For 12 films with (110) faces, we calculated the maximum atomic spin moment, work function and density of states near the Fermi level with LDA in SIESTA, and the results are listed in the table. Before these calculations, the structures had been relaxed with PBEsol, which is not the method used for the values here.

| crystal | crystal structure | film | max. spin moment of an atom (μB) | work function (eV) | DOS within 0.2 eV of the Fermi level (states/eV per atom) |
|---|---|---|---|---|---|
| HfTiCrN3(110) | I4mm | 8.6 Å | 3.0 | 3.142 | 0.27 |
| Fe3NiB2(110) | Fmm2 | 3.6 Å | 2.4 | 4.574 | 0.73 |
| KMnFeAs2(110) | Cmme | 9.7 Å | 2.8 | 3.730 | 0.74 |
| FeCo(110) | CsCl type | 6.0 Å | 2.8 | 4.907 | 0.78 |
| FeCoB(110) | Fmmm | 7.1 Å | 2.8 | 4.617 | 0.81 |
| AlCo2Cu2(110) | Imm2 | 6.2 Å | 1.5 | 4.933 | 0.85 |
| VPtSi(110) | half-Heusler | 8.1 Å | 1.6 | 4.516 | 0.95 |
| Mn2AlW(110) | Heusler | 6.2 Å | 1.9 | 4.811 | 0.95 |
| AlFe(110) | CsCl type | 10.3 Å | 1.7 | 4.623 | 1.00 |
| TiFe2Sn(110) | Heusler | 6.3 Å | 1.4 | 4.423 | 1.10 |
| Fe(110) | bcc | 5.9 Å | 2.6 | 4.996 | 1.18 |
| Ni(110) | fcc | 7.3 Å | 0.8 | 4.373 | 1.88 |

The maximum atomic spin moment runs from 0.8 μB for Ni(110) up to 3.0 μB for HfTiCrN3(110). A larger maximum atomic spin moment usually goes with a lower density of states near the Fermi level in this table. This is a tendency, and it has exceptions. A counterexample is Fe(110), which has a larger maximum atomic spin moment than AlCo2Cu2(110) (2.6 μB against 1.5 μB) and still a density of states near the Fermi level that is higher (1.18 states/eV per atom against 0.85 states/eV per atom). Here is a further case. Compare FeCoB(110), whose maximum atomic spin moment is 2.8 μB, with Fe3NiB2(110), whose maximum atomic spin moment is 2.4 μB. Although FeCoB(110) has the larger maximum atomic spin moment, its density of states near the Fermi level of 0.81 states/eV per atom is higher than the 0.73 states/eV per atom found for Fe3NiB2(110).